I ran PBEsol calculations in VASP 6.6.1 on 6 crystals that contain gold, and the table below collects their basal-plane Drude plasma energy, c-axis product of resistivity and mean free path and density of states near the Fermi level.

\begin{tabular}{lrrrr}
\hline
crystal & structure & basal-plane Drude plasma energy (eV) & c-axis product of resistivity and mean free path (×10⁻¹⁶ Ω m²) & DOS within 0.2 eV of the Fermi level (states/eV per atom) \\
\hline
AuPt3 & I4/mmm & 6.1 & 6.567 & 1.41 \\
LiAu & NiAs type & 3.7 & 7.802 & 0.25 \\
CuAu2 & I4/mmm & 8.4 & 8.792 & 0.31 \\
AuPdSn4 & P4/mmm & 6.7 & 10.721 & 0.39 \\
In4AgAu & P4/mmm & 7.5 & 11.191 & 0.37 \\
InAgAuSn & P3m1 & 7.5 & 14.260 & 0.33 \\
\hline
\end{tabular}

The density of states near the Fermi level is highest for AuPt3 and lowest for LiAu, at 1.41 states/eV per atom and 0.25 states/eV per atom respectively. Across this table, knowing the density of states near the Fermi level says little about the basal-plane Drude plasma energy.